### Calculated values of maximum atomic spin moment and maximum gap near the Fermi level across zirconium vacancies

The table below lists the calculated maximum atomic spin moment and maximum gap near the Fermi level of 6 zirconium vacancies. All values were obtained with r2SCAN in the unnamed code. The calculations start from structures that had already been relaxed with PBEsol.

| crystal | crystal structure | defect | max. spin moment of an atom (μB) | max. gap near the Fermi level (eV) |
|---|---|---|---|---|
| Zr2HfTiO8 | I-42m | Zr vacancy, cell of 23 atoms | 0.67 | 2.555 |
| ZrO2 | I4_1/amd | Zr vacancy, cell of 29 atoms | 0.64 | 3.328 |
| ZrHfO4 | P-42_1m | Zr vacancy, cell of 23 atoms | 0.63 | 3.369 |
| ZrTiO4 | P2/c | Zr vacancy, cell of 35 atoms | 0.58 | 1.757 |
| Zr3HfS8 | P1 | Zr vacancy (site 1 of 3), cell of 23 atoms | 0.44 | 0.731 |
| ZrHfSi2O8 | I-4m2 | Zr vacancy, cell of 47 atoms | 0.28 | 4.878 |

The maximum atomic spin moment does not follow the maximum gap near the Fermi level in any evident way across this set. The values of the maximum atomic spin moment span from 0.28 μB, found for the Zr vacancy in ZrHfSi2O8, to 0.67 μB, found for the Zr vacancy in Zr2HfTiO8.